### Computed mean nearest-neighbour distance and surface energy of films with (11-20) faces

The table below lists mean nearest-neighbour distance and surface energy for 14 films with (11-20) faces, all calculated with PET-MAD-S 1.6 in UPET.

| crystal | crystal structure | film | mean nearest-neighbour distance (Å) | surface energy (J/m²) |
|---|---|---|---|---|
| HgCdTe2(11-20) | R3m | 9.4 Å | 2.78 | 0.23 |
| Cd2TeSe(11-20) | P3m1 | 4.5 Å | 2.63 | 0.24 |
| TlAuP2(11-20) | R3m | 8.1 Å | 2.40 | 0.41 |
| NaYF4(11-20) | R-3m | 3.9 Å | 2.16 | 0.51 |
| Mg4GaBi(11-20) | R-3m | 7.0 Å | 2.75 | 0.70 |
| AlBBiAs(11-20) | R3m | 7.9 Å | 2.22 | 0.75 |
| Ga5As2P3(11-20) | R3m | 7.9 Å | 2.36 | 0.77 |
| BaCaGa4P4(11-20) | P-3m1 | 7.9 Å | 2.45 | 0.79 |
| LiNbO3(11-20) | R3c | 10.3 Å | 1.87 | 1.17 |
| Sc2AlGaN4(11-20) | P3m1 | 6.6 Å | 1.92 | 1.61 |
| W2MoN3(11-20) | P-6m2 | 7.1 Å | 2.11 | 2.07 |
| GaAlN2(11-20) | R3m | 6.3 Å | 1.84 | 2.22 |
| HfTiCN(11-20) | R3m | 7.9 Å | 2.09 | 3.55 |
| TaNbC(11-20) | P3m1 | 6.2 Å | 2.11 | 3.59 |

On the whole, a crystal with a larger mean nearest-neighbour distance usually has a lower surface energy. The tendency does not hold for BaCaGa4P4(11-20) and NaYF4(11-20). The mean nearest-neighbour distance is 2.45 Å for BaCaGa4P4(11-20) and 2.16 Å for NaYF4(11-20), while the surface energy is 0.79 J/m² and 0.51 J/m² respectively, so the surface energy of BaCaGa4P4(11-20) is higher. Likewise, when we compare TaNbC(11-20) with LiNbO3(11-20), we see a larger mean nearest-neighbour distance for TaNbC(11-20) (2.11 Å vs. 1.87 Å) together with a higher surface energy (3.59 J/m² vs. 1.17 J/m²). Of all entries, HgCdTe2(11-20) has the largest mean nearest-neighbour distance, at 2.78 Å, and GaAlN2(11-20) the smallest, at 1.84 Å. Compare W2MoN3(11-20) and HfTiCN(11-20): almost equal in mean nearest-neighbour distance (2.11 Å against 2.09 Å), but well apart in surface energy (2.07 J/m² against 3.55 J/m²).